For this sheet I ran LDA calculations in SIESTA 5.4.2 on 11 crystals that contain bismuth. The table gives the resulting net spin moments per atom. The geometries come from a prior relaxation with PBEsol. The column of mean atomic mass needs no calculation, since the formula determines it.

```
crystal     structure  net moment per atom (μB)  mean atomic mass (u)
ScTiAlBiO6         R3                      0.00                 42.48
Sr2MnBiO6       Fm-3m                      0.33                 53.52
Sr2FeBiO6       Fm-3m                      0.29                 53.61
Li6CoBi2        P-62m                      0.11                 57.61
Sr2RuBiO6       Fm-3m                      0.29                 58.13
BaSrFeBiO6      F-43m                      0.30                 58.58
MnFeBi2O6          R3                      0.70                 62.47
BiFeO3            R3c                      0.62                 62.56
Mn2CuBiSe4         Cm                      0.00                 87.29
BaMn2Bi2       I4/mmm                      0.00                133.03
FeNiBi2          Cmmm                      0.61                133.12
```

In this table I find no clear relation between the net spin moment per atom and the mean atomic mass. The net spin moment per atom is nearly the same for BiFeO3 and FeNiBi2 (0.62 μB and 0.61 μB), yet their mean atomic masses differ clearly: 62.56 u and 133.12 u.